The table below gives the mean nearest-neighbour distance and density of 12 crystals that contain arsenic, calculated with optB88-vdW in VASP. The column for mean atomic mass needs no calculation, since the formula determines it.

| crystal | mean atomic mass (u) | mean nearest-neighbour distance (Å) | density (g/cm³) |
|---|---|---|---|
| AlBAsN (Amm2) | 31.68 | 1.675 | 3.182 |
| AlAsPN (Pmm2) | 36.72 | 2.105 | 3.782 |
| MgSiAsP (I2_12_12_1) | 39.57 | 2.376 | 2.923 |
| TiAlAs (Fdd2) | 49.92 | 2.647 | 5.154 |
| AlGa2AsP2 (I-4m2) | 50.55 | 2.404 | 3.871 |
| B2SbAs (R3m) | 54.58 | 2.138 | 5.559 |
| AlGaSbAs (I2_12_12_1) | 73.35 | 2.542 | 4.579 |
| AlIn2SbAs2 (Imm2) | 88.04 | 2.632 | 4.950 |
| InAs (wurtzite) | 94.87 | 2.674 | 5.340 |
| InAs (rock salt) | 94.87 | 2.882 | 6.580 |
| GaInSbAs (P3m1) | 95.31 | 2.591 | 5.336 |
| TaAs (I4_1md) | 127.94 | 2.629 | 11.975 |

The density ranges from 2.923 g/cm³ for MgSiAsP to 11.975 g/cm³ for TaAs. Crystals with a higher mean atomic mass tend to have a higher density as well. One exception is AlGaSbAs. Its mean atomic mass of 73.35 u is higher than the 49.92 u of TiAlAs, but its density, 4.579 g/cm³, is lower than that of TiAlAs, 5.154 g/cm³. The lower density of AlGaSbAs comes from the room its atoms occupy: 26.597 Å³ per atom, against 16.084 Å³ for TiAlAs. This outweighs their greater mass, because density is mean atomic mass over volume per atom. The mean density is 3.525 g/cm³ among the 3 crystals that contain phosphorus and 5.851 g/cm³ among those that do not.